### Volume per atom, formation energy and density of crystals of four elements

For each of 16 crystals of four elements, the table shows the volume per atom, formation energy and density. These are calculated values (PBE, CP2K).

<table>
<tr><th>crystal</th><th>volume per atom (Å³)</th><th>formation energy (eV/atom)</th><th>density (g/cm³)</th></tr>
<tr><td>LiScTeS (Pmm2)</td><td>22.7</td><td>-1.32</td><td>3.9</td></tr>
<tr><td>Zn2GeSnO6 (R3)</td><td>11.0</td><td>-1.39</td><td>6.3</td></tr>
<tr><td>HfNb2Pb3O9 (Cmmm)</td><td>13.8</td><td>-2.15</td><td>9.0</td></tr>
<tr><td>K2Pt4Se3S3 (Cm)</td><td>25.4</td><td>-0.67</td><td>6.5</td></tr>
<tr><td>Hf2TiVO8 (Cm)</td><td>13.3</td><td>-3.11</td><td>6.1</td></tr>
<tr><td>AlIn3SbAs3 (Pmm2)</td><td>29.9</td><td>-0.25</td><td>5.0</td></tr>
<tr><td>SrScGeH (P-6m2)</td><td>21.5</td><td>-0.56</td><td>4.0</td></tr>
<tr><td>CrWMoO9 (P2/m)</td><td>14.5</td><td>-1.71</td><td>4.5</td></tr>
<tr><td>Li3AlGa2O6 (C2/m)</td><td>9.0</td><td>-2.20</td><td>4.4</td></tr>
<tr><td>Al2In4Sb3P3 (P3m1)</td><td>29.4</td><td>-0.19</td><td>4.6</td></tr>
<tr><td>Ti3VSi2Ge2 (Pmmm)</td><td>15.1</td><td>-0.40</td><td>5.4</td></tr>
<tr><td>In4SbAsP2 (R3m)</td><td>29.9</td><td>-0.18</td><td>5.0</td></tr>
<tr><td>Y2InPdSi4 (P4/mmm)</td><td>18.9</td><td>-0.34</td><td>5.6</td></tr>
<tr><td>Ta2NbWO8 (P-1)</td><td>11.7</td><td>-2.41</td><td>9.1</td></tr>
<tr><td>Sr2ZrTiO6 (P4/mmm)</td><td>13.6</td><td>-3.19</td><td>5.0</td></tr>
<tr><td>Ga5InSb2As4 (Pm)</td><td>27.0</td><td>-0.23</td><td>5.2</td></tr>
</table>

As a rule, a larger volume per atom comes with a higher formation energy here, with some exceptions. LiScTeS and Ti3VSi2Ge2 are an exception. LiScTeS has a larger volume per atom than Ti3VSi2Ge2 (22.7 Å³ and 15.1 Å³), but a lower formation energy (-1.32 eV/atom and -0.40 eV/atom).